Calculated density of states near the Fermi level, outward shift of the neighbours, maximum shift of a host atom and defect formation energy for aluminium vacancies in crystals that contain aluminium

This table covers density of states near the Fermi level, outward shift of the neighbours, maximum shift of a host atom and defect formation energy for 9 aluminium vacancies in crystals that contain aluminium. The numbers come from calculations. They were run in Quantum ESPRESSO 7.5 with PBEsol.

| crystal | crystal structure | defect | DOS within 0.4 eV of the Fermi level (states/eV per atom) | mean outward shift of neighbours (Å) | max. shift of a host atom (Å) | defect formation energy (eV) |
|---|---|---|---|---|---|---|
| Zr4Al2CN | P-3m1 | Al vacancy, cell of 31 atoms | 0.47 | -0.011 | 0.10 | 2.87 |
| Al4CuRu | R-3m | Al vacancy (4-fold site), cell of 23 atoms | 0.45 | -0.046 | 0.10 | 2.61 |
| Al3Ru2 | I4/mmm | Al vacancy (next to 6 Al and 8 Ru), cell of 44 atoms | 0.41 | -0.015 | 0.10 | 3.38 |
| TiNb2Al9 | C2/m | Al vacancy (site 2 of 5), cell of 35 atoms | 0.40 | -0.056 | 0.17 | 2.90 |
| TaNbAl6 | C2/m | Al vacancy (next to 8 Al, 2 Nb and 2 Ta), cell of 23 atoms | 0.36 | -0.027 | 0.07 | 2.34 |
| Al2Au | antifluorite | Al vacancy, cell of 23 atoms | 0.35 | 0.042 | 0.05 | 1.17 |
| Al2Cu | antifluorite | Al vacancy, cell of 23 atoms | 0.33 | 0.023 | 0.03 | 2.15 |
| Al5Cu4Ir | P4/m | Al vacancy (8-fold site), cell of 29 atoms | 0.27 | -0.218 | 0.22 | 0.82 |
| LiAl | R-3m | Al vacancy, +2% biaxial strain in the (111) plane, cell of 31 atoms | 0.20 | -0.218 | 0.53 | 0.61 |

There is an inverse trend here. Where the outward shift of the neighbours is larger, the maximum shift of a host atom is mostly smaller. Not every pair fits. The Al vacancy in Zr4Al2CN has the larger outward shift of the neighbours, -0.011 Å compared with -0.027 Å for the Al vacancy in TaNbAl6. Its maximum shift of a host atom, 0.10 Å, is larger than the 0.07 Å of the Al vacancy in TaNbAl6.

Defects are treated as neutral. Any atom added or removed is exchanged with its pure element.